**A table of mean nearest-neighbour distance and formation energy for crystals that contain rubidium**

UPET calculations at the PET-MAD-S 1.6 level supplied the mean nearest-neighbour distance and formation energy of the 14 crystals that contain rubidium collected here.

```
crystal              mean nearest-neighbour distance (Å)  formation energy (eV/atom)
Rb3Bi (Fm-3m)                                      3.879                      -0.472
Rb5NaSe3 (P-62m)                                   3.154                      -1.116
Rb2SnAs2 (Ibam)                                    3.010                      -0.549
Rb2PtI6 (Fm-3m)                                    2.988                      -1.082
Rb2ClF (Pma2)                                      2.837                      -2.471
Rb2Pd3Se4 (Fddd)                                   2.741                      -0.836
Rb4PdPtCl8 (I4/mmm)                                2.618                      -1.626
Rb2HgBiF6 (Fm-3m)                                  2.496                      -2.375
Rb2AgPdF6 (Fm-3m)                                  2.281                      -2.152
CsRbHfF6 (P3m1)                                    2.227                      -3.725
Rb2ZrF6 (P-3m1)                                    2.210                      -3.709
Rb2GeF6 (Fm-3m)                                    2.075                      -3.023
RbAlF4 (P4/mbm)                                    1.979                      -3.669
RbKAl2F8 (Cmmm)                                    1.972                      -3.666
```

The largest mean nearest-neighbour distance in the table belongs to Rb3Bi, at 3.879 Å, and the smallest mean nearest-neighbour distance to RbKAl2F8, at 1.972 Å. As a rule, though not without exceptions, the formation energy is higher where the mean nearest-neighbour distance is larger. The rule does not hold for every pair. CsRbHfF6 has a larger mean nearest-neighbour distance than RbKAl2F8 (2.227 Å against 1.972 Å), yet a lower formation energy (-3.725 eV/atom against -3.666 eV/atom).